The table lists 15 crystals that contain bromine. For each, it gives the volume per atom, bulk modulus, formation energy and shear modulus. The values were calculated with SevenNet-0 in SevenNet.

| crystal | structure | volume per atom (Å³) | bulk modulus (GPa) | formation energy (eV/atom) | shear modulus (GPa) |
|---|---|---|---|---|---|
| Cs2IBr | P4/mmm | 47.41 | 5.90 | −1.755 | 3 |
| Cs3MgBr5 | I4/mcm | 42.66 | 8.18 | −1.835 | 4 |
| Rb4BrClF2 | P4/m | 30.64 | 14.32 | −2.201 | 5 |
| KBaI2Br | P4/mmm | 55.14 | 23.98 | −1.795 | 5 |
| Rb2BaSrBr6 | P2_1/c | 42.27 | 13.52 | −2.135 | 5 |
| K2IBr | P4/mmm | 36.76 | 14.92 | −1.677 | 5 |
| Rb2SrSnBr6 | P2_1/c | 39.37 | 14.98 | −1.721 | 6 |
| Cs2HgPbBr6 | P4/mmm | 40.08 | 21.43 | −1.265 | 8 |
| Cd3Br4F2 | I4/mmm | 31.41 | 25.95 | −1.256 | 8 |
| Cs2CdPbBr3Cl3 | Pmmm | 36.72 | 24.81 | −1.481 | 9 |
| Cs2Sr2BrCl5 | I4/mmm | 38.51 | 20.36 | −2.333 | 10 |
| Zn2PBr | P-6m2 | 22.72 | 54.06 | −0.213 | 17 |
| Y4BrCl3O4 | I4mm | 20.30 | 28.26 | −3.077 | 22 |
| Na6IBrO2 | P4/mmm | 20.33 | 35.81 | −1.377 | 22 |
| Sc3C2Br | P-3m1 | 15.67 | 98.58 | −1.012 | 47 |

We saw a tendency in the table. Where the shear modulus was higher, the bulk modulus was mostly higher too. An exception appeared with Rb2SrSnBr6. Its shear modulus of 6 GPa exceeded the 5 GPa of KBaI2Br. Its bulk modulus of 14.98 GPa was nonetheless lower than that of KBaI2Br, which was 23.98 GPa. The shear modulus was highest for Sc3C2Br (47 GPa) and lowest for Cs2IBr (3 GPa). Not all of these crystals are known to be makeable. Some exist only as calculations.